**Calculated band gaps of crystals of space group Pm**

For 10 crystals of space group Pm, the band gaps given here were obtained from HSEsol calculations carried out with VASP 6.6.1. The geometries were taken from an earlier relaxation with r2SCAN. The mean atomic mass needs no calculation of the crystal and is obtained from the formula alone.

| crystal | mean atomic mass (u) | band gap (eV) |
|---|---|---|
| Si7Ge | 34 | 0.8 |
| Sc2ZnSnN4 | 41 | 1.9 |
| Al8SbAs7 | 54 | 1.9 |
| YAl2GaN4 | 34 | 3.3 |
| SiGe5Sb8 | 98 | 0.0 |
| ScAl3Ga4N8 | 32 | 4.0 |
| Fe2TeSe3 | 79 | 1.2 |
| Si11Sn5 | 56 | 0.0 |
| ZnIn2SnN4 | 59 | 0.5 |
| Fe2Te3Se | 96 | 1.1 |

The 3 crystals that contain aluminium have a mean band gap of 3.1 eV, while the remaining ones average 0.8 eV. The band gap and the mean atomic mass tend to move in opposite directions: where the band gap is larger, the mean atomic mass is mostly lower. This is not without exceptions. Fe2Te3Se, whose band gap of 1.1 eV is larger than that of Si11Sn5 (0.0 eV), has a mean atomic mass of 96 u, which is higher than the 56 u of Si11Sn5. The comparison of Al8SbAs7 with Si7Ge yields an exception too, because the band gap of Al8SbAs7 is larger (1.9 eV against 0.8 eV) and yet its mean atomic mass is higher, 54 u as opposed to 34 u for Si7Ge.